# Computed band gaps for crystals of space group Cm that contain arsenic

The 8 crystals of space group Cm that contain arsenic in the table below were treated with RPBE in VASP 6.6.1, and their calculated band gaps are listed. Structural relaxation had been performed separately, using PBEsol, before the properties were calculated. Unlike the other columns, the mean atomic mass is obtained from the formula rather than from the calculations.

```
crystal          band gap (eV)  mean atomic mass (u)
Tl3AsSe2S                  0.4                   125
GaIn7Sb7As                 0.0                   113
Ga2In2Sb3As                0.0                   101
Al3Ga2In4Sb3As6            0.0                    83
Ge4As2IBr                  0.0                    81
AlGa4SbAs4                 0.5                    73
AlGa4SbAs2P2               0.8                    64
GaAlAs2                    1.1                    62
```

Broadly speaking, the mean atomic mass and the band gap move in opposite directions: where the former is higher, the latter is usually smaller. The comparison of Tl3AsSe2S with Al3Ga2In4Sb3As6 runs counter to this trend. Although Tl3AsSe2S has the higher mean atomic mass of the two (125 u against 83 u), its band gap is larger (0.4 eV against 0.0 eV). The 3 crystals that contain indium have a mean band gap of 0.0 eV, compared with 0.6 eV for the remainder.

It should be borne in mind that some of these crystals are purely hypothetical, and calculations of this type do not reveal which of them can be made.